Crystals with the wurtzite structure: longitudinal speed of sound and isotopically pure lattice thermal conductivity at 300 K

Using the unnamed code with PBEsol, we calculated the longitudinal speed of sound and isotopically pure lattice thermal conductivity at 300 K of 7 crystals with the wurtzite structure. The results are tabulated here.

```
crystal  longitudinal speed of sound (km/s)  lattice thermal conductivity at 300 K, single isotopes (W/(m K))
CdS                                    4.17                                                              15.2
ZnO                                    5.89                                                              53.1
InN                                    5.48                                                             125.5
GaN                                    7.36                                                             304.1
AlN                                   10.51                                                             309.4
CdSe                                   3.57                                                               8.1
CdO                                    4.32                                                              14.0
```

Longitudinal speeds of sound range from 3.57 km/s for CdSe to 10.51 km/s for AlN. The data show a tendency for longitudinal speed of sound to be higher where isotopically pure lattice thermal conductivity at 300 K is higher. Compared with CdO, CdS has a higher isotopically pure lattice thermal conductivity at 300 K (15.2 W/(m K) versus 14.0 W/(m K)) and yet a lower longitudinal speed of sound (4.17 km/s versus 4.32 km/s).